## Films with (001) faces that contain carbon: work function and density of states near the Fermi level

We ran PBEsol calculations in VASP for 11 films with (001) faces that contain carbon. The table shows the resulting work function and density of states near the Fermi level.

| crystal | crystal structure | film | work function (eV) | DOS within 0.2 eV of the Fermi level (states/eV per atom) |
|---|---|---|---|---|
| Zr2Ta3C5(001) | – | 11 Å, Zr at the surface | 3.06 | 0.34 |
| ZrTaC2(001) | – | 9 Å, Zr at the surface | 3.24 | 0.24 |
| Hf2TaC3(001) | I4/mmm | 13.6 Å | 3.43 | 0.18 |
| Hf2NbC3(001) | I4/mmm | 6.8 Å | 3.58 | 0.28 |
| HfNbC2(001) | – | 9 Å, Hf at the surface | 3.61 | 0.27 |
| TaC(001) | rock salt | 13.3 Å | 3.70 | 0.28 |
| W2C(001) | Pbcn | 10.4 Å | 4.02 | 0.64 |
| LaC2(001) | – | 13 Å, C at the surface | 4.11 | 0.33 |
| WMoC(001) | P2_1/c | 9.1 Å | 4.36 | 0.61 |
| Ta3V2C5(001) | – | 11 Å, V at the surface | 4.45 | 0.44 |
| Co2C(001) | Pnnm | 5.7 Å | 5.06 | 1.29 |

On the whole, the density of states near the Fermi level is higher in crystals whose work function is larger. Compare HfNbC2(001) (work function 3.61 eV, density of states near the Fermi level 0.27 states/eV per atom) with Zr2Ta3C5(001) (work function 3.06 eV, density of states near the Fermi level 0.34 states/eV per atom). Here the crystal with the larger work function has the lower density of states near the Fermi level.

Averaged over the 5 crystals that contain tantalum, the work function is 3.58 eV. For the rest it is 4.12 eV. The largest work function in the table belongs to Co2C(001), at 5.06 eV. The smallest belongs to Zr2Ta3C5(001), at 3.06 eV.